## Record of maximum zone-centre phonon frequency without LO shift and density for crystals that contain tin

For 10 crystals that contain tin, the maximum zone-centre phonon frequency without LO shift and density were calculated with MACE-MPA-0 using MACE 0.3.16. The results are tabulated below. The column for mean atomic mass came from the chemical formula alone, not from any calculation.

```
crystal             mean atomic mass (u)  max. phonon at Γ, no LO shift (cm⁻¹)  density (g/cm³)
CaRu2SnO6 (R32)                     45.7                                 542.0             6.37
LiOsSn2O6 (Fm-3m)                   53.1                                 731.9             7.00
Si7Ge8Sn (Cm)                       56.0                                 317.9             4.14
Lu2MgSnO6 (P4/mmm)                  58.9                                 910.8             8.00
ZrSnPb2O6 (Fm-3m)                   72.0                                 757.2             8.29
Ni2CuSn (Pmm2)                      74.9                                 220.5             9.33
CoRuSn2 (P6/mmm)                    99.4                                 249.4             8.93
SnPTe3 (P2_1/c)                    106.5                                 371.0             5.40
Ni2AuSn (Heusler)                  108.3                                 162.3            12.17
In2Ag4SnSb (Pmm2)                  112.7                                 134.0             8.32
```

A higher maximum zone-centre phonon frequency without LO shift tended to go with a lower mean atomic mass in this table. Lu2MgSnO6 and CaRu2SnO6 were one exception. Although Lu2MgSnO6 had the higher maximum zone-centre phonon frequency without LO shift (910.8 cm⁻¹, against 542.0 cm⁻¹ for CaRu2SnO6), its mean atomic mass of 58.9 u was higher than the 45.7 u of CaRu2SnO6. Of the crystals in the table, Lu2MgSnO6 had the highest maximum zone-centre phonon frequency without LO shift (910.8 cm⁻¹) and In2Ag4SnSb the lowest maximum zone-centre phonon frequency without LO shift (134.0 cm⁻¹). For the 4 crystals that contain oxygen, the mean maximum zone-centre phonon frequency without LO shift came to 735.5 cm⁻¹. For the remaining crystals it came to 242.5 cm⁻¹.